The table below lists the density and volume per atom of 11 crystals of space group P3m1, calculated with MACE-MPA-0 in MACE. The mean atomic mass is included for comparison. It follows from the formula and was not calculated.

```
crystal	mean atomic mass (u)	density (g/cm³)	volume per atom (Å³)
Ti2NbW3N6	69	11.300	10.1
MnCdS2	58	3.930	24.4
Co4Ag5Sn3	94	9.516	16.5
Cd6TeSe2S3	88	5.003	29.2
Zn5BeTeS5	52	4.189	20.6
In3As2N	85	5.699	24.7
Si3Ge5	56	4.183	22.2
NbVN	53	7.246	12.1
Co3Rh2Ru	81	10.506	12.7
MgCd2CuO4	47	5.436	14.4
HfSiGe2	88	6.123	23.9
```

Of all entries, Ti2NbW3N6 has the smallest volume per atom at 10.1 Å³, and Cd6TeSe2S3 the largest at 29.2 Å³. As a rule, though with some exceptions, the crystals with the higher densities have the smaller volumes per atom. For In3As2N (density 5.699 g/cm³, volume per atom 24.7 Å³) and Zn5BeTeS5 (density 4.189 g/cm³, volume per atom 20.6 Å³), the tendency fails: the higher density belongs to In3As2N, yet its volume per atom is larger. Density is the mean atomic mass divided by the volume per atom. For In3As2N the mean atomic mass is 85 u, and for Zn5BeTeS5 it is 52 u. The heavier atoms of In3As2N make it the denser crystal even though each atom takes up more room. Cd6TeSe2S3 and MnCdS2 form a further exception. The density of Cd6TeSe2S3 is higher (5.003 g/cm³ versus 3.930 g/cm³), while its volume per atom (29.2 Å³) is larger than that of MnCdS2 (24.4 Å³). That Cd6TeSe2S3 is denser than MnCdS2 while having the larger volume per atom is explained by the mean atomic mass, which is 88 u for Cd6TeSe2S3 and 58 u for MnCdS2. Density follows directly from mass divided by volume per atom. For the 3 crystals in the table that contain sulfur, the mean volume per atom comes to 24.7 Å³. The remaining crystals have a mean of 17.1 Å³.